Below are the formation energy and density of states near the Fermi level of 19 crystals of three elements. The values come from PBEsol calculations done in VASP, not from measurement.

```
crystal           structure  formation energy (eV/atom)  DOS within 0.2 eV of the Fermi level (states/eV per atom)
In2NiH4              I4/mmm                       0.128                                                       0.17
MnZnTe2                R-3m                      -0.067                                                       0.51
In2Cu3Ag               P3m1                       0.193                                                       0.32
Co3Ni4Pd               P2/m                       0.028                                                       1.08
Si2Sn3C3                 Pm                       0.583                                                       0.07
InAu3Sn                P2/m                      -0.142                                                       0.30
ScFeS3     cubic perovskite                      -0.504                                                       0.95
AuBiS2                 P3m1                       0.030                                                       0.26
Cu3Pd3Sn2               R3m                      -0.265                                                       0.35
Hg2PBr                  R3m                      -0.134                                                       0.13
MgReN2             P6_3/mmc                      -0.438                                                       0.71
LaIrP                I4_1md                      -1.201                                                       0.60
InNi2Cu                Amm2                      -0.093                                                       0.47
LiHfGe               I4/mmm                      -0.561                                                       0.36
ScHf2C3               P-3m1                      -0.789                                                       0.32
Ta2WN3                  P-6                      -0.935                                                       0.37
MgCuO2                P-6m2                      -1.647                                                       0.45
CoAgSi2              Pmn2_1                      -0.064                                                       0.39
BaMn2Al2             I4/mmm                       0.252                                                       1.33
```

The density of states near the Fermi level ranges from 0.07 states/eV per atom for Si2Sn3C3 to 1.33 states/eV per atom for BaMn2Al2. Sorting by the density of states near the Fermi level does not put the formation energy in any recognisable order here.